The table below lists the density and volume per atom of 14 crystals of three elements, calculated with LDA in GPAW 26.7.0.

| crystal | structure | density (g/cm³) | volume per atom (Å³) |
|---|---|---|---|
| AlFe3H | Pm-3m | 7.009 | 9.265 |
| MoAsI | P-6m2 | 8.030 | 20.525 |
| Mg3Cd5Si4 | P-43m | 5.100 | 20.275 |
| WMoSi4 | C2/m | 8.267 | 13.127 |
| Si14GeSn | P-42m | 2.945 | 20.600 |
| NbWMo2 | Heusler | 12.540 | 15.515 |
| Sr4CaO5 | I4/m | 4.970 | 15.721 |
| Mg3HgSe4 | P-43m | 4.726 | 25.889 |
| Ca2AgPd2 | Immm | 6.522 | 20.412 |
| Ca3CdHg2 | P-3m1 | 7.062 | 24.840 |
| YAg3C | Pm-3m | 8.652 | 16.295 |
| Ga2Ge2O5 | P-3m1 | 5.905 | 11.395 |
| Cd4SeS3 | P3m1 | 5.289 | 24.521 |
| Si3GeC4 | Pmm2 | 3.930 | 10.824 |

The highest density in the table belongs to NbWMo2 (12.540 g/cm³), the lowest to Si14GeSn (2.945 g/cm³). Sorting by density does not bring the volumes per atom into any recognisable pattern.

Dividing the mean atomic mass (in u) by the volume per atom (in Å³) and multiplying by 1.6605 yields the density in g/cm³. For AlFe3H and Ca3CdHg2, density is almost identical at 7.009 g/cm³ and 7.062 g/cm³, whereas volume per atom differs clearly, at 9.265 Å³ and 24.840 Å³.